Using MACE at the MACE-MPA-0 level, we calculated the elastic constant C12 and Debye temperature of 8 crystals of space group P31m. The table summarizes the results.

```
crystal,C12 (GPa),elastic Debye temperature (K)
HfV2Si3C6,138.86,576
Mg3Si2GeAs6,36.23,219
TaNbN,206.78,407
Al5GaN6,127.63,810
Mg3Si2GeN6,80.40,536
Sc2AlGa3N6,111.93,551
Mg3Si2GeP6,44.11,305
Mg3Si2GeSb6,34.17,133
```

At the extremes of elastic constant C12 lie TaNbN, with 206.78 GPa, and Mg3Si2GeSb6, with 34.17 GPa. Crystals with a higher Debye temperature tend to have a higher elastic constant C12 as well. Compared with TaNbN, Al5GaN6 has a higher Debye temperature, 810 K against 407 K, and nevertheless a lower elastic constant C12, 127.63 GPa against 206.78 GPa. Crystals that contain germanium, 4 in number, average 48.73 GPa in elastic constant C12, while the rest average 146.30 GPa.